Values of densities of states near the Fermi level for crystals that contain tantalum

This table lists the densities of states near the Fermi level of 8 crystals that contain tantalum, calculated with PBE in FLEUR MaX-R8.1. The crystal structures were relaxed with PBEsol before these calculations. The mean atomic mass is taken from the formula rather than from the calculations.

\begin{tabular}{lrr}
\hline
crystal & mean atomic mass (u) & DOS within 0.2 eV of the Fermi level (states/eV per atom) \\
\hline
TaAlSe2O2 (Cmmm) & 66.31 & 0.163 \\
ScTaP2 (P6\_3/mmc) & 71.96 & 0.129 \\
HfTaNbN3 (Imm2) & 82.39 & 0.328 \\
HfTaWN3 (Imm2) & 97.55 & 0.368 \\
TaW2N3 (P-3m1) & 98.44 & 0.481 \\
Ta2C (CdI2 type) & 124.64 & 0.230 \\
CaTa2Pb2 (P4/nmm) & 163.28 & 1.389 \\
Ta3Pt5W2 (P4/mmm) & 188.59 & 0.691 \\
\hline
\end{tabular}

Crystals with a higher mean atomic mass tend to have a higher density of states near the Fermi level as well. Ta2C doesn't follow this tendency: its mean atomic mass is higher than that of HfTaWN3 (124.64 u against 97.55 u), yet its density of states near the Fermi level is lower (0.230 states/eV per atom against 0.368 states/eV per atom). Among these, CaTa2Pb2 has the highest density of states near the Fermi level (1.389 states/eV per atom) and ScTaP2 has the lowest density of states near the Fermi level (0.129 states/eV per atom).